Notes on minimum direct gaps in crystals of space group P3m1

Table of minimum direct gaps, calculated with PBEsol in FLEUR MaX-R8.1, covering 14 crystals of space group P3m1. Before these runs the structures were relaxed with a different method, PBE+D3(BJ). Mean atomic mass comes straight from the formula, not from the calculations.

| crystal | minimum direct gap (eV) | mean atomic mass (u) |
|---|---|---|
| WMoTe2Se2 | 1.20 | 115.5 |
| CdIBr | 2.07 | 106.4 |
| HfSeS | 1.49 | 96.5 |
| W2SeS3 | 1.45 | 90.5 |
| Hf2SeS3 | 1.27 | 88.7 |
| WMoSe2S2 | 1.46 | 83.6 |
| Pt2Sn2SeS7 | 1.18 | 77.6 |
| Mo2Se3S | 1.21 | 76.8 |
| WMoSeS3 | 1.15 | 75.8 |
| Ga2SeS | 1.05 | 62.6 |
| Mo2SeS3 | 1.33 | 61.2 |
| Zr2SeS3 | 0.96 | 59.6 |
| Al4TeSe2S | 1.16 | 53.2 |
| Al4TeSeS2 | 0.97 | 47.3 |

CdIBr has the largest minimum direct gap, at 2.07 eV. Zr2SeS3 has the smallest, at 0.96 eV. There is a general tendency here for a higher mean atomic mass to go with a larger minimum direct gap.

WMoTe2Se2 goes against this: its mean atomic mass is higher than that of WMoSe2S2 (115.5 u against 83.6 u), yet its minimum direct gap of 1.20 eV is smaller than the 1.46 eV of WMoSe2S2. The same happens with Pt2Sn2SeS7 against Mo2SeS3. Pt2Sn2SeS7 shows the higher mean atomic mass, 77.6 u to 61.2 u, while its minimum direct gap of 1.18 eV is smaller than the 1.33 eV of Mo2SeS3.